Films that contain silicon compared by density of states near the Fermi level, mean nearest-neighbour distance and work function

Calculated values of density of states near the Fermi level, mean nearest-neighbour distance and work function are tabulated for 14 films that contain silicon. The method is PBEsol and the unnamed program.

| crystal | crystal structure | film | DOS within 0.2 eV of the Fermi level (states/eV per atom) | mean nearest-neighbour distance (Å) | work function (eV) |
|---|---|---|---|---|---|
| Si3C(11-20) | – | 8 Å, Si at the surface | 0.293 | 1.9949 | 4.684 |
| ZrHfCo4Si4(010) | C2/m | 3.7 Å | 0.912 | 2.3009 | 4.741 |
| Ni2SiGe(100) | P2_1 | 9.2 Å | 0.373 | 2.3288 | 4.678 |
| NiPdSiGe(010) | Pmc2_1 | 5.9 Å | 0.504 | 2.3378 | 4.332 |
| ZrNi2Si2(100) | I4/mmm | 11.2 Å | 0.757 | 2.3432 | 4.661 |
| TiNiSi(100) | Pnma | 12.2 Å | 0.557 | 2.3599 | 4.766 |
| NbNiSi(110) | half-Heusler | 6.0 Å | 0.557 | 2.3703 | 4.586 |
| ThCoSi3(100) | I4mm | 6.2 Å | 0.590 | 2.3858 | 4.002 |
| ZrTiCoSi2(100) | I-4m2 | 7.5 Å | 0.748 | 2.4416 | 4.140 |
| VSi2(11-20) | P6_222 | 9.8 Å | 0.715 | 2.4539 | 4.365 |
| IrRuSiGe(110) | P4mm | 4.1 Å | 0.911 | 2.5176 | 5.078 |
| VW3Si6Ge2(100) | C2/m | 11.8 Å | 0.580 | 2.5467 | 4.511 |
| WSiGe(100) | I4mm | 8.1 Å | 0.548 | 2.5770 | 4.915 |
| MoSiGe(001) | – | 8 Å, Ge at the surface | 0.578 | 2.5962 | 4.470 |

The work function does not follow the mean nearest-neighbour distance in any evident way in these data. The 3 crystals that contain cobalt have a mean work function of 4.294 eV. The others average 4.641 eV. The extremes of work function are IrRuSiGe(110) with 5.078 eV and ThCoSi3(100) with 4.002 eV.